Computed minimum optical phonon frequency, Debye temperature and mean nearest-neighbour distance for crystals of space group Pnma

The table below lists the calculated minimum optical phonon frequency, Debye temperature and mean nearest-neighbour distance of 10 crystals of space group Pnma. All values were obtained with MACE-MPA-0 in MACE.

<table>
<tr><th>crystal</th><th>min. optical phonon at Γ (cm⁻¹)</th><th>elastic Debye temperature (K)</th><th>mean nearest-neighbour distance (Å)</th></tr>
<tr><td>MgAgP</td><td>25</td><td>242.9</td><td>2.586</td></tr>
<tr><td>Ba2CdO3</td><td>44</td><td>272.2</td><td>2.447</td></tr>
<tr><td>BaGaBO4</td><td>-118</td><td>399.8</td><td>1.696</td></tr>
<tr><td>SrGaBO4</td><td>-85</td><td>487.5</td><td>1.683</td></tr>
<tr><td>LaLuSe3</td><td>23</td><td>214.3</td><td>2.812</td></tr>
<tr><td>HfNbSi</td><td>82</td><td>398.9</td><td>2.656</td></tr>
<tr><td>CuPSe</td><td>35</td><td>238.7</td><td>2.245</td></tr>
<tr><td>MgHfO3</td><td>-112</td><td>527.6</td><td>2.068</td></tr>
<tr><td>ZrGeO3</td><td>54</td><td>420.8</td><td>2.082</td></tr>
<tr><td>CsBaBr3</td><td>16</td><td>111.2</td><td>3.341</td></tr>
</table>

The mean nearest-neighbour distance and the Debye temperature largely run against each other, so a larger mean nearest-neighbour distance mostly comes with a lower Debye temperature. An exception is HfNbSi: its mean nearest-neighbour distance is larger than that of CuPSe (2.656 Å against 2.245 Å), yet its Debye temperature is higher (398.9 K against 238.7 K). The mean nearest-neighbour distance ranges from 1.683 Å for SrGaBO4 up to 3.341 Å for CsBaBr3. As is customary, imaginary phonon frequencies are reported here as negative values, and a structure that shows one is not stable in the form considered.